# Overview of the calculated mean nearest-neighbour distance, minimum optical phonon frequency and maximum zone-centre phonon frequency without LO shift of crystals that contain aluminium

The table reports mean nearest-neighbour distance, minimum optical phonon frequency and maximum zone-centre phonon frequency without LO shift for 7 crystals that contain aluminium. These values were not measured but calculated, with PBEsol in the unnamed plane-wave code.

```
crystal           structure  mean nearest-neighbour distance (Å)  min. optical phonon at Γ (cm⁻¹)  max. phonon at Γ, no LO shift (cm⁻¹)
ZrTaAl2              P4/mmm                               2.8712                              103                                312.43
TiAl2Pt                P3m1                               2.6788                               92                                338.40
AlCoAg2              P4/mmm                               2.6660                               93                                273.65
AlGa5Sb6               P3m1                               2.6461                               28                                320.30
Nb3Al2WC2              P3m1                               2.3136                               77                                667.71
TiAlMoC               P-3m1                               2.2610                               95                                664.84
ScAlO3     cubic perovskite                               1.9537                             -265                                873.39
```

- The largest mean nearest-neighbour distance in the table is found for ZrTaAl2 (2.8712 Å), and the smallest mean nearest-neighbour distance for ScAlO3 (1.9537 Å).
- Crystals with a larger mean nearest-neighbour distance tend to have a lower maximum zone-centre phonon frequency without LO shift.
- An exception to this tendency is provided by ZrTaAl2 and AlCoAg2: ZrTaAl2 has the larger mean nearest-neighbour distance of the two (2.8712 Å against 2.6660 Å), yet its maximum zone-centre phonon frequency without LO shift (312.43 cm⁻¹) is higher than that of AlCoAg2 (273.65 cm⁻¹).

By convention, imaginary phonon frequencies are reported here with a negative sign. Any such value means that the structure is not stable in this form.